## Calculated defect formation energy and maximum shift of a host atom of molybdenum interstitials

The defect formation energy and maximum shift of a host atom of 9 molybdenum interstitials were calculated with PBE+D3(BJ). The program was VASP 6.6.1. The results are in the table.

```json
[
  {"crystal": "MoS2", "crystal structure": "P6_3/mmc", "defect": "Mo interstitial, cell of 25 atoms", "defect formation energy (eV)": 5.115, "max. shift of a host atom (Å)": 0.96},
  {"crystal": "MoSe2", "crystal structure": "P6_3/mmc", "defect": "Mo interstitial, cell of 25 atoms", "defect formation energy (eV)": 4.968, "max. shift of a host atom (Å)": 1.03},
  {"crystal": "WMoO4", "crystal structure": "P-6m2", "defect": "Mo interstitial, cell of 25 atoms", "defect formation energy (eV)": 4.754, "max. shift of a host atom (Å)": 0.85},
  {"crystal": "TaWMo2Se8", "crystal structure": "Pmm2", "defect": "Mo interstitial, cell of 25 atoms", "defect formation energy (eV)": 3.932, "max. shift of a host atom (Å)": 0.23},
  {"crystal": "Mo2SeS3", "crystal structure": "P-3m1", "defect": "Mo interstitial, cell of 37 atoms", "defect formation energy (eV)": 3.158, "max. shift of a host atom (Å)": 1.49},
  {"crystal": "MoSeS", "crystal structure": "P3m1", "defect": "Mo interstitial, cell of 37 atoms", "defect formation energy (eV)": 3.086, "max. shift of a host atom (Å)": 1.50},
  {"crystal": "Mo2Se3S", "crystal structure": "P3m1", "defect": "Mo interstitial, cell of 25 atoms", "defect formation energy (eV)": 3.024, "max. shift of a host atom (Å)": 1.03},
  {"crystal": "W3MoS8", "crystal structure": "P-6m2", "defect": "Mo interstitial, cell of 49 atoms", "defect formation energy (eV)": 2.893, "max. shift of a host atom (Å)": 0.97},
  {"crystal": "WMoS4", "crystal structure": "P-6m2", "defect": "Mo interstitial, cell of 25 atoms", "defect formation energy (eV)": 2.412, "max. shift of a host atom (Å)": 0.96}
]
```

Compare the maximum shift of a host atom with the defect formation energy. No clear pattern appears. The Mo interstitial in MoSeS has the largest maximum shift of a host atom in the table, 1.50 Å. The smallest maximum shift of a host atom belongs to the Mo interstitial in TaWMo2Se8, with 0.23 Å.

All defects here are neutral, and the energies refer to exchange of atoms with the pure elements.